Here 14 crystals of space group Pa-3 are set side by side by their bulk modulus and lattice parameter a. Every value was computed with PBEsol using the unnamed plane-wave code.

```
crystal  bulk modulus (GPa)   a (Å)
AlAs                  71.59  6.9390
MoSe2                108.16  6.1886
PdSe2                 95.40  6.1507
PtSe2                129.63  6.1384
PtAs2                155.30  5.9804
NiSe2                110.05  5.8294
LuHO2                164.37  5.4255
InHO2                167.88  5.3209
NbO2                 270.57  5.0301
TaO2                 286.78  5.0297
WO2                  312.69  4.9531
IrO2                 327.58  4.8626
TiO2                 261.72  4.8441
RuO2                 313.81  4.8168
```

The bulk modulus and the lattice parameter a tend to pull in opposite directions: where the bulk modulus is higher, the lattice parameter a is usually smaller. The comparison between TaO2 and TiO2 breaks the pattern. The bulk modulus is 286.78 GPa for TaO2 and 261.72 GPa for TiO2, but the lattice parameter a of TaO2, 5.0297 Å, is larger than the 4.8441 Å found for TiO2. A mean bulk modulus of 263.18 GPa for the 8 crystals that contain oxygen stands against 111.69 GPa for all the others.